Calculated density, mean nearest-neighbour distance and minimum optical phonon frequency for crystals that contain thallium

Calculated values of the density, mean nearest-neighbour distance and minimum optical phonon frequency for 9 crystals that contain thallium are collected in the table. The calculations used PET-OMat-S in UPET.

| crystal | structure | density (g/cm³) | mean nearest-neighbour distance (Å) | min. optical phonon at Γ (cm⁻¹) |
|---|---|---|---|---|
| TlSn3N | Pm-3m | 8.127 | 2.651 | -249.90 |
| La2AlTlO6 | P4/mmm | 7.425 | 2.107 | -233.49 |
| GaTlAs2 | P4/mmm | 7.762 | 2.920 | -156.90 |
| Tl3SbBr6 | Fm-3m | 4.873 | 3.113 | -43.05 |
| CaGaTlN2 | Cm | 7.277 | 2.229 | -39.76 |
| MnTl2CoBr6 | P-3m1 | 5.417 | 2.776 | -29.86 |
| MnTl2CoCl6 | P-3m1 | 4.597 | 2.631 | -27.11 |
| TlBiS2 | R-3m | 7.152 | 2.952 | 37.23 |
| Mg2AlTl | F-43m | 5.111 | 3.091 | 94.84 |

A higher density mostly goes with a lower minimum optical phonon frequency in this table. Against this tendency, TlBiS2 has a higher density than Tl3SbBr6 (7.152 g/cm³ against 4.873 g/cm³) and still a higher minimum optical phonon frequency (37.23 cm⁻¹ against -43.05 cm⁻¹). Compare Mg2AlTl and MnTl2CoCl6 as well. The density of Mg2AlTl (5.111 g/cm³) is higher than that of MnTl2CoCl6 (4.597 g/cm³), while the minimum optical phonon frequency of Mg2AlTl is higher, with 94.84 cm⁻¹ against -27.11 cm⁻¹. Mg2AlTl has the highest minimum optical phonon frequency in the table, 94.84 cm⁻¹, and TlSn3N the lowest, -249.90 cm⁻¹. A reminder for the table of phonon frequencies: imaginary frequencies are written as negative numbers, and their presence means the structure is unstable in this form.